## Table of maximum gap near the Fermi level and maximum atomic spin moment for point defects in crystals that contain oxygen

The table below holds the maximum gap near the Fermi level and maximum atomic spin moment of 7 point defects in crystals that contain oxygen. All values were calculated with r2SCAN+rVV10 in VASP 6.6.1. The crystal structures had been relaxed beforehand with HSE06.

| crystal | crystal structure | defect | max. gap near the Fermi level (eV) | max. spin moment of an atom (μB) |
|---|---|---|---|---|
| KPH2O4 | Fdd2 | Si-doped, cell of 32 atoms | 4.83 | 0.41 |
| MgO | rock salt | 3.7% Nb | 4.03 | 2.09 |
| SnO2 | Pbcn | 25% Mn | 1.86 | 2.81 |
| BaMoO4 | I4_1/a | Ti-doped, cell of 24 atoms | 3.29 | 0.66 |
| MgO2 | Pa-3 | Bi-doped, cell of 48 atoms | 1.71 | 0.41 |
| HfO2 | Pca2_1 | 12.5% H | 2.90 | 0.20 |
| SiO2 | P6_322 | Br-doped, cell of 36 atoms | 3.60 | 0.19 |

No evident pattern links the maximum atomic spin moment to the maximum gap near the Fermi level among these crystals. The maximum gap near the Fermi level of Si-doped KPH2O4, 4.83 eV, is the largest in the table, and that of Bi-doped MgO2, 1.71 eV, is the smallest.